**Crystals of space group P2/m: mean nearest-neighbour distance, Poisson's ratio and Debye temperature**

Here are 13 crystals of space group P2/m. Their mean nearest-neighbour distance, Poisson's ratio and Debye temperature were calculated with PET-MAD-S 1.6 in UPET. Only the mean atomic mass is not a calculated value. It follows from the formula.

```
crystal    mean atomic mass (u)  mean nearest-neighbour distance (Å)  Poisson's ratio  elastic Debye temperature (K)
TaW2MoSi8                  72.4                                 2.60            0.157                          586.1
NbW2MoSi8                  65.1                                 2.60            0.160                          623.1
VW2MoSi8                   61.6                                 2.55            0.164                          644.8
Y5InN6                     53.6                                 2.42            0.232                          550.5
Y2ScAlN4                   38.2                                 2.26            0.238                          663.2
BaSrSi4                    56.2                                 2.68            0.239                          331.7
TiMo3N4                    49.0                                 2.16            0.240                          695.7
ScInN2                     46.9                                 2.26            0.248                          612.4
AlW7                      164.2                                 2.72            0.272                          349.9
W3Mo5                     128.9                                 2.74            0.286                          363.3
TiTaRe2                   150.3                                 2.69            0.317                          302.0
CaCuAuSn2                 107.6                                 2.76            0.362                          192.2
AgAuPt2                   173.8                                 2.79            0.377                          213.5
```

Where the mean nearest-neighbour distance is larger, the Debye temperature is mostly lower. An exception: NbW2MoSi8 has a larger mean nearest-neighbour distance than Y5InN6 (2.60 Å, 2.42 Å), and still its Debye temperature is higher (623.1 K, 550.5 K). Another exception is VW2MoSi8 against ScInN2. The mean nearest-neighbour distance of VW2MoSi8 is larger, 2.55 Å against 2.26 Å, but its Debye temperature of 644.8 K is higher than the 612.4 K of ScInN2. Going down the group (VW2MoSi8 644.8 K, NbW2MoSi8 623.1 K, TaW2MoSi8 586.1 K), the Debye temperature falls at each step.